**Crystals of space group P2/m that contain tungsten: calculated volume per atom and formation energy**

The table below lists the volume per atom and formation energy of 10 crystals of space group P2/m that contain tungsten, as calculated with PET-OMAD-S in UPET.

| crystal | volume per atom (Å³) | formation energy (eV/atom) |
|---|---|---|
| ZrW2MoN4 | 10.369 | -0.727 |
| W3MoSi8 | 13.350 | -0.484 |
| NbW3Si8 | 13.617 | -0.476 |
| VW3Si8 | 13.176 | -0.475 |
| TaW3Si8 | 13.615 | -0.453 |
| TaW3 | 16.110 | -0.052 |
| TaW | 16.582 | -0.035 |
| TiTa2W3 | 16.240 | -0.032 |
| ReW3 | 15.428 | 0.039 |
| CuW3 | 14.799 | 0.286 |

Among all entries, TaW shows the largest volume per atom and ZrW2MoN4 the smallest volume per atom, with values of 16.582 Å³ and 10.369 Å³ respectively. For most pairs of crystals in the table, the one whose formation energy is higher also has the larger volume per atom. A counterexample appears with CuW3 and TaW: with 0.286 eV/atom against -0.035 eV/atom, CuW3 has the higher formation energy, and still its volume per atom is smaller, at 14.799 Å³ compared with 16.582 Å³. For the 4 entries that contain tantalum, the volume per atom averages 15.637 Å³, compared with 13.457 Å³ for all other entries. With one element stepping down its group through VW3Si8 13.176 Å³, NbW3Si8 13.617 Å³, TaW3Si8 13.615 Å³, the volume per atom follows no single direction.